For this table I ran Quantum ESPRESSO with PW91 on 10 crystals that contain arsenic and took their Fermi velocity and density of states near the Fermi level from the output. I should mention that the geometries were relaxed beforehand with PBEsol. The mean atomic mass is not something I calculated. It follows directly from the formula.

```
crystal    structure  mean atomic mass (u)  mean Fermi velocity (×10⁵ m/s)  DOS within 0.2 eV of the Fermi level (states/eV per atom)
AlAs       NiAs type                  51.0                             6.4                                                        0.2
MgGeAsP          R3m                  50.7                             3.2                                                        0.3
TaAs       rock salt                 127.9                             6.2                                                        0.8
MgPbAsP          R3m                  84.4                             3.1                                                        0.2
TaAs     zinc blende                 127.9                             2.7                                                        1.1
NbAs         WC type                  83.9                             3.3                                                        0.2
Hg2AsCl         P3m1                 127.9                             6.7                                                        0.3
AlAs       rock salt                  51.0                             7.5                                                        0.4
Hg2AsI          P3m1                 150.8                             6.6                                                        0.3
TaAs       NiAs type                 127.9                             3.8                                                        0.3
```

AlAs (rock salt) comes out on top in Fermi velocity at 7.5 ×10⁵ m/s, while TaAs (zinc blende) sits at the bottom with 2.7 ×10⁵ m/s. There is no pattern I can make out linking Fermi velocity to mean atomic mass for these crystals.